## Shear modulus, bulk modulus and formation energy in crystals that contain manganese

Using SevenNet 0.13.0 and SevenNet-0, I worked out the shear modulus, bulk modulus and formation energy of 13 crystals that contain manganese. The results are gathered in the table. The mean atomic mass in the table follows from the formula alone, not from any calculation.

| crystal | structure | shear modulus (GPa) | bulk modulus (GPa) | mean atomic mass (u) | formation energy (eV/atom) |
|---|---|---|---|---|---|
| KMnS2 | C2/c | 3.1 | 9 | 40 | −0.878 |
| KMnH3 | cubic perovskite | 22.7 | 38 | 19 | −0.046 |
| CaMnS2 | R3m | 12.1 | 44 | 40 | −1.169 |
| MnZn4S5 | P6_3mc | 24.8 | 65 | 48 | −0.758 |
| MnPbSe2 | I4_1/amd | 26.0 | 67 | 105 | −0.465 |
| MnFe6 | C2/m | 55.8 | 128 | 56 | −0.003 |
| MnCoNiPt | Imma | 68.1 | 159 | 92 | −0.136 |
| Zr3HfMn8 | P3m1 | 19.1 | 165 | 74 | −0.218 |
| MnNi5PdPt | Pmmm | 58.5 | 173 | 81 | −0.025 |
| HfTi3Mn4 | Fmmm | 35.1 | 174 | 68 | −0.275 |
| MnCoNi6 | P4/mmm | 64.6 | 184 | 58 | 0.007 |
| Mn3CoB4 | Pm | 74.3 | 208 | 33 | −0.444 |
| MnCo3 | P-6m2 | 94.5 | 209 | 58 | 0.032 |

If I sort the table by formation energy, MnCo3 comes out on top at 0.032 eV/atom and CaMnS2 at the bottom at −1.169 eV/atom. Crystals with a higher formation energy mostly turn out to have a higher shear modulus as well. The tendency does not hold for KMnH3 compared with Mn3CoB4. Although the formation energy of KMnH3 is higher (−0.046 eV/atom against −0.444 eV/atom), its shear modulus, 22.7 GPa, is lower than the 74.3 GPa of Mn3CoB4. I found another exception in MnFe6 and MnCoNiPt. Although MnFe6 has the higher formation energy of the two, −0.003 eV/atom versus −0.136 eV/atom, its shear modulus is lower: 55.8 GPa against 68.1 GPa for MnCoNiPt. The 3 crystals that contain sulfur average −0.935 eV/atom in formation energy. The remaining ones average −0.157 eV/atom.